Using VASP with r2SCAN, lattice parameter c, band gap and transverse speed of sound were computed for 14 crystals of space group C2, and these values make up the table below.

| crystal | c (Å) | band gap (eV) | transverse speed of sound (km/s) |
|---|---|---|---|
| Al3GaRu2 | 4.9615 | 0.196 | 3.977 |
| Al3GaFe2 | 4.8154 | 0.327 | 4.069 |
| In2Ag2Te3Se | 6.4046 | 0.475 | 1.564 |
| Cd2Si2Sb3As | 6.2146 | 0.543 | 2.299 |
| Cd2Sn2AsP3 | 5.9990 | 0.559 | 2.462 |
| Al3GaOs2 | 4.9815 | 0.571 | 3.418 |
| Cd2Si2SbAs3 | 6.0679 | 0.743 | 2.494 |
| Cd2Ge2AsP3 | 5.8357 | 0.931 | 2.766 |
| Ga2Cu2TeS3 | 5.5156 | 0.977 | 2.676 |
| Mg2Ge2SbAs2P | 6.0444 | 1.085 | 2.625 |
| Al2Ag2SO3 | 5.5567 | 1.310 | 2.360 |
| Cs2AlGaS4 | 5.8391 | 3.795 | 1.604 |
| Si2GeO6 | 5.4997 | 5.425 | 3.400 |
| Si2CO6 | 5.0810 | 7.115 | 4.829 |

The transverse speed of sound ranges from 1.564 km/s for In2Ag2Te3Se up to 4.829 km/s for Si2CO6. Transverse speed of sound and lattice parameter c tend to move in opposite directions here, a higher transverse speed of sound mostly coming with a smaller lattice parameter c. Cd2Si2SbAs3 runs against this trend. Its transverse speed of sound is higher than that of Cs2AlGaS4 (2.494 km/s against 1.604 km/s), yet its lattice parameter c is larger (6.0679 Å against 5.8391 Å). Another exception appears with Mg2Ge2SbAs2P and Al2Ag2SO3: Mg2Ge2SbAs2P has the higher transverse speed of sound (2.625 km/s against 2.360 km/s), yet its lattice parameter c is larger than that of Al2Ag2SO3 (6.0444 Å against 5.5567 Å). The 3 crystals that contain sulfur have a mean transverse speed of sound of 2.213 km/s. The others average 3.082 km/s.